# Calculated surface energy and work function of films that contain nickel

Please find below the surface energy and work function of 7 films that contain nickel, which I calculated with PBEsol in SIESTA.

```
crystal        crystal structure    film  surface energy (J/m²)  work function (eV)
Ni3Pd(110)                  Pmmm   6.2 Å                   2.23                 5.1
NiPtSiGe(100)             Pmn2_1   5.3 Å                   1.85                 4.6
NiSi2(111)              fluorite  12.4 Å                   1.31                 4.6
Al2NiPt(100)                P2_1  14.2 Å                   1.96                 4.4
Ni3Sn4(001)                 C2/m   5.0 Å                   1.22                 4.3
Zn3Ni2Cu(110)             P4/mmm   7.6 Å                   2.25                 4.2
ZrNi(010)                   Cmcm   4.9 Å                   1.95                 2.8
```

There is no evident connection between the surface energy and the work function among these crystals. The surface energy is 1.96 J/m² for Al2NiPt(100) and 1.95 J/m² for ZrNi(010), practically the same. The work function, by contrast, is 4.4 eV and 2.8 eV respectively. The surface energy ranges from 1.22 J/m² for Ni3Sn4(001) to 2.25 J/m² for Zn3Ni2Cu(110).